Calculations with PBEsol in Quantum ESPRESSO gave the density of states near the Fermi level, volume per atom, density and maximum atomic spin moment of 8 crystals of space group I4/mmm. The table shows the results.

```
crystal   DOS within 0.2 eV of the Fermi level (states/eV per atom)  volume per atom (Å³)  density (g/cm³)  max. spin moment of an atom (μB)
Ni                                                             1.40                10.503             9.28                             0.646
Co                                                             1.28                10.561             9.27                             1.773
FeNi3                                                          0.98                10.591             9.09                             2.783
Mn3Al                                                          0.95                11.964             6.65                             2.451
BaCo2As2                                                       0.94                18.789             7.16                             0.032
FeCo2                                                          0.76                10.721             8.97                             2.558
BaCrSb2                                                        0.73                28.586             6.29                             3.056
Ti3Cu4                                                         0.52                13.433             7.02                             0.249
```

Of all crystals here, BaCrSb2 has the largest volume per atom, with 28.586 Å³. At the other end is Ni, with 10.503 Å³. There is an inverse trend between the density and the volume per atom. Crystals with a higher density mostly show a smaller volume per atom. BaCo2As2 and Mn3Al go against this trend. BaCo2As2 has the higher density of the two, 7.16 g/cm³ against 6.65 g/cm³. Yet its volume per atom is larger: 18.789 Å³ against 11.964 Å³. Why is BaCo2As2 denser than Mn3Al despite its larger volume per atom? Its mean atomic mass is higher: 81.0 u against 47.9 u. That is the whole reason.